Calculated with PBE in CP2K: formation energy and minimum direct gap for 9 crystals of space group C2/m that contain oxygen.

| crystal | formation energy (eV/atom) | minimum direct gap (eV) |
|---|---|---|
| Ba2SnPbO6 | −1.861 | 0.4 |
| LaLuO3 | −3.360 | 3.9 |
| Lu2Sn2O7 | −2.308 | 2.5 |
| Hf3SnO8 | −3.031 | 2.5 |
| LaScO3 | −3.325 | 3.9 |
| ZrTiO4 | −3.217 | 2.9 |
| Mg4ZrTiO8 | −2.821 | 3.0 |
| ScInO3 | −2.452 | 2.8 |
| ZrHf4O10 | −3.505 | 3.8 |

On the whole, minimum direct gap runs against formation energy: the higher the formation energy, the smaller the minimum direct gap, with exceptions. One exception: the formation energy of LaScO3 is higher than that of ZrHf4O10, −3.325 eV/atom against −3.505 eV/atom, yet its minimum direct gap, 3.9 eV, is larger than 3.8 eV.